# Crystals that contain fluorine and their volume per atom and band gap

Listed here are 9 crystals that contain fluorine together with their volume per atom and band gap. The calculations used PBE as implemented in GPAW 26.7.0.

| crystal | structure | volume per atom (Å³) | band gap (eV) |
|---|---|---|---|
| BaMgBO3F | P-6 | 13.88 | 4.2 |
| TiVCl2F6 | Fm-3m | 13.14 | 0.0 |
| CdF2 | Pnma | 12.90 | 2.8 |
| TiF2 | fluorite | 11.57 | 0.4 |
| CsAsF6 | R-3 | 18.89 | 5.1 |
| CaMgNF | I-4m2 | 13.71 | 0.8 |
| AgSnF6 | P-1 | 16.41 | 0.0 |
| KH3F4 | R-3c | 12.96 | 7.3 |
| Ba2SbF | P4/mmm | 35.57 | 0.0 |

Across these crystals, knowing the volume per atom says little about the band gap. TiVCl2F6 and KH3F4 have nearly the same volume per atom, 13.14 Å³ and 12.96 Å³, but clearly different band gaps, 0.0 eV and 7.3 eV.